Table of mean nearest-neighbour distance, band gap and density: crystals that contain sulfur

I used SIESTA 5.4.2 with vdW-DF-C09 to calculate the mean nearest-neighbour distance, band gap and density of the 13 crystals that contain sulfur in this table. The mean atomic mass needs no calculation beyond the formula itself.

```json
[
  {"crystal": "Pt2SeS3", "structure": "P3m1", "mean atomic mass (u)": 94.2, "mean nearest-neighbour distance (Å)": 2.428, "band gap (eV)": 0.28, "density (g/cm³)": 8.14},
  {"crystal": "GaIn2S4", "structure": "P3m1", "mean atomic mass (u)": 61.1, "mean nearest-neighbour distance (Å)": 2.473, "band gap (eV)": 0.00, "density (g/cm³)": 4.20},
  {"crystal": "Al2Ge2S5", "structure": "P-3m1", "mean atomic mass (u)": 39.9, "mean nearest-neighbour distance (Å)": 2.523, "band gap (eV)": 0.00, "density (g/cm³)": 3.50},
  {"crystal": "Sr2RuS2O2", "structure": "Imm2", "mean atomic mass (u)": 53.2, "mean nearest-neighbour distance (Å)": 2.294, "band gap (eV)": 0.00, "density (g/cm³)": 4.91},
  {"crystal": "Bi2S3", "structure": "R-3m", "mean atomic mass (u)": 102.8, "mean nearest-neighbour distance (Å)": 2.807, "band gap (eV)": 0.38, "density (g/cm³)": 6.68},
  {"crystal": "Al4Te2SeS", "structure": "P3m1", "mean atomic mass (u)": 59.3, "mean nearest-neighbour distance (Å)": 2.542, "band gap (eV)": 0.86, "density (g/cm³)": 3.64},
  {"crystal": "KYS2", "structure": "R-3m", "mean atomic mass (u)": 48.0, "mean nearest-neighbour distance (Å)": 2.844, "band gap (eV)": 2.12, "density (g/cm³)": 3.19},
  {"crystal": "ReSeS", "structure": "P3m1", "mean atomic mass (u)": 99.1, "mean nearest-neighbour distance (Å)": 2.466, "band gap (eV)": 0.00, "density (g/cm³)": 9.02},
  {"crystal": "GeS", "structure": "zinc blende", "mean atomic mass (u)": 52.3, "mean nearest-neighbour distance (Å)": 2.625, "band gap (eV)": 0.00, "density (g/cm³)": 3.12},
  {"crystal": "Re2TeS3", "structure": "P3m1", "mean atomic mass (u)": 99.4, "mean nearest-neighbour distance (Å)": 2.457, "band gap (eV)": 0.00, "density (g/cm³)": 8.84},
  {"crystal": "Hf3PtSe5S3", "structure": "P3m1", "mean atomic mass (u)": 101.8, "mean nearest-neighbour distance (Å)": 2.573, "band gap (eV)": 0.30, "density (g/cm³)": 7.44},
  {"crystal": "MgS", "structure": "NiAs type", "mean atomic mass (u)": 28.2, "mean nearest-neighbour distance (Å)": 2.611, "band gap (eV)": 3.35, "density (g/cm³)": 2.63},
  {"crystal": "ZrHf2Se3S3", "structure": "Cm", "mean atomic mass (u)": 86.8, "mean nearest-neighbour distance (Å)": 2.578, "band gap (eV)": 0.43, "density (g/cm³)": 6.25}
]
```

The density ranges from 2.63 g/cm³ for MgS to 9.02 g/cm³ for ReSeS. Sorting by mean atomic mass roughly sorts by density too, since higher mean atomic masses tend to come with higher densities. I note Bi2S3 against ReSeS as an exception: the mean atomic mass is 102.8 u vs. 99.1 u, so the mean atomic mass of Bi2S3 is higher, while its density, 6.68 g/cm³, is lower than the 9.02 g/cm³ I get for ReSeS. Why Bi2S3 is less dense than ReSeS despite its heavier atoms: each atom takes up more room (25.6 Å³ against 18.2 Å³). As density is mean atomic mass over volume per atom, this is the whole explanation. Among the entries, 5 crystals contain selenium. Their mean density is 6.90 g/cm³, while the others average 4.63 g/cm³.